We calculated the minimum direct gap and formation energy for 16 crystals that contain tin with PBE+D3(BJ) in GPAW. The results are given in the table. The column for mean atomic mass did not come from the calculations. It was worked out from the formula.

| crystal | structure | minimum direct gap (eV) | formation energy (eV/atom) | mean atomic mass (u) |
|---|---|---|---|---|
| Sn3PbO4 | Amm2 | 1.565 | -1.304 | 78.42 |
| Sn3PbO4 | Pmm2 | 1.797 | -1.303 | 78.42 |
| CdSnO2 | P2_1/m | 0.969 | -1.130 | 65.78 |
| Zr3SnSe7S | P3m1 | 0.857 | -1.147 | 81.44 |
| HfSn3S8 | C2/m | 0.927 | -0.810 | 65.92 |
| GeSnSe3S | Cm | 0.446 | -0.300 | 76.72 |
| TiSn4S10 | P-3m1 | 0.595 | -0.708 | 56.22 |
| SnSeS | P1 | 0.975 | -0.461 | 76.58 |
| ZnSnO3 | C2/m | 1.551 | -1.480 | 46.42 |
| MgSnO2 | P2_1/m | 2.290 | -1.856 | 43.75 |
| TiSn3Se5S3 | P3m1 | 0.373 | -0.606 | 74.59 |
| Sn5Se8S2 | P-3m1 | 0.815 | -0.404 | 85.96 |
| Sn5Se9S | P3m1 | 0.766 | -0.389 | 89.09 |
| CdSnO2 | P4/nmm | 1.310 | -1.036 | 65.78 |
| ZnSnTeSe | R3m | 0.736 | -0.257 | 97.67 |
| Zn2CdSn3O6 | P4mm | 0.760 | -1.087 | 57.94 |

The table showed a tendency for the formation energy to be lower in crystals whose minimum direct gap was larger. Comparing SnSeS with Zn2CdSn3O6 gave a counterexample. The minimum direct gap of SnSeS, 0.975 eV, was larger than that of Zn2CdSn3O6, 0.760 eV, whereas its formation energy, -0.461 eV/atom, was higher than the -1.087 eV/atom found for Zn2CdSn3O6. Although their minimum direct gaps were close (0.766 eV for Sn5Se9S, 0.760 eV for Zn2CdSn3O6), the formation energies differed clearly: -0.389 eV/atom against -1.087 eV/atom.